Poisson's ratio, transverse speed of sound, elastic constant C11 and shear modulus for a set of crystals of three elements

Below you will find 12 crystals of three elements with their Poisson's ratio, transverse speed of sound, elastic constant C11 and shear modulus, all of them computed with MACE-MPA-0 in MACE 0.3.16.

```
crystal,Poisson's ratio,transverse speed of sound (km/s),C11 (GPa),shear modulus (GPa)
Ni2AuSb (Heusler),0.469,0.85,142.39,8.58
LiGaS2 (P3m1),0.291,2.77,76.81,21.63
InNiSb (half-Heusler),0.329,1.89,128.86,27.95
InCoNi (P3m1),0.365,1.95,144.42,33.23
TaNb3N4 (P3m1),0.411,2.24,272.32,41.89
LiInO2 (R-3m),0.302,2.75,219.58,42.75
LiMgPt4 (P-6),0.352,1.85,262.32,50.71
CoNi2Mo2 (I4mm),0.366,2.52,313.06,60.84
Mn2FeNi (P4/mmm),0.290,2.87,166.27,63.93
MgHfN2 (P3m1),0.324,2.97,331.68,67.27
NbAl2Ru3 (P4/mmm),0.270,3.70,388.72,117.09
ZrHfN2 (P4/nmm),0.292,3.51,426.90,127.50
```

The transverse speed of sound and the Poisson's ratio mostly move in opposite directions here: when the transverse speed of sound is higher, the Poisson's ratio tends to be lower. This does not hold for TaNb3N4 and LiMgPt4. Although TaNb3N4 has a higher transverse speed of sound, 2.24 km/s against 1.85 km/s, its Poisson's ratio of 0.411 is higher than the 0.352 of LiMgPt4. Taking the 5 crystals that contain nickel on their own, their transverse speed of sound averages 2.02 km/s, against 2.83 km/s for the rest.